The table lists band gap and density for 9 crystals that contain aluminium. We compute all values with PBE in VASP 6.6.1. Band gaps from PBE are usually smaller than measured ones. PBE usually overestimates volumes slightly compared with measurement. The densities are therefore slightly too low. These results do not settle whether all the crystals can be made. A few of them exist only on paper.

\begin{tabular}{lrr}
\hline
crystal & band gap (eV) & density (g/cm³) \\
\hline
Sc3AlO6 (R3) & 4.31 & 3.868 \\
Al2CdS4 (I-4) & 2.72 & 3.005 \\
AlGa7N8 (P3m1) & 1.98 & 5.601 \\
YScAl3N5 (Imm2) & 1.07 & 4.476 \\
YSc6AlN8 (C2/m) & 0.18 & 4.443 \\
AlAg (I4\_1/amd) & 0.00 & 6.591 \\
Al2Ni3Ag3 (Pmm2) & 0.00 & 8.095 \\
AlBSbN (Pmm2) & 0.00 & 4.851 \\
NbAlB4 (Pmmm) & 0.00 & 5.093 \\
\hline
\end{tabular}

We see a general tendency for a higher density to go with a smaller band gap. AlGa7N8 and YSc6AlN8 do not fit the tendency. With the higher density (5.601 g/cm³ against 4.443 g/cm³), AlGa7N8 still has the larger band gap (1.98 eV against 0.18 eV). For the density, Al2Ni3Ag3 leads the table with 8.095 g/cm³, and Al2CdS4 comes last with 3.005 g/cm³.